# Crystals that contain sodium and their band gap and net spin moment per atom

For 7 crystals that contain sodium we compute the band gap and net spin moment per atom with r2SCAN, using Quantum ESPRESSO, and collect the results in the table below. The geometries rest on PBEsol, with which we relax each crystal before the calculations reported here.

```
crystal,band gap (eV),net moment per atom (μB)
Cs2NaCoF6 (Fm-3m),0.000,0.400
Na2NiO2 (P-3m1),0.000,0.268
NaNiO2 (C2/m),0.238,0.000
NaCrS2 (P-3m1),1.678,0.750
NaMnO2 (P-1),1.944,0.000
Na2CrNiF7 (Imma),2.873,0.455
Na2MnF6 (Fm-3m),3.280,0.333
```

The 3 crystals that contain oxygen have a mean net spin moment per atom of 0.089 μB, the others one of 0.485 μB. In this table the band gap and the net spin moment per atom show no clear relation.